Crystals of the CsCl type, density, Fermi velocity and lattice parameter a

The table lists density, Fermi velocity and lattice parameter a for 8 crystals of the CsCl type, calculated with PBEsol in VASP 6.6.1.

```
crystal  density (g/cm³)  mean Fermi velocity (×10⁵ m/s)  a (Å)
BaCd                5.82                             6.3   4.15
SnTe                7.40                             8.1   3.81
MgCd                5.51                            12.5   3.45
HfW                16.83                             5.2   3.29
MgZn                4.31                            12.9   3.26
TiRe               13.28                             6.3   3.08
MnIr               15.22                             3.3   3.00
FePd                9.99                             2.8   3.00
```

The table shows a tendency toward a lower Fermi velocity in crystals with a higher density. The tendency does not hold for HfW and FePd. Although the density of HfW (16.83 g/cm³) is higher than that of FePd (9.99 g/cm³), its Fermi velocity (5.2 ×10⁵ m/s) is higher than that of FePd (2.8 ×10⁵ m/s). The highest density belongs to HfW, at 16.83 g/cm³. The lowest belongs to MgZn, at 4.31 g/cm³.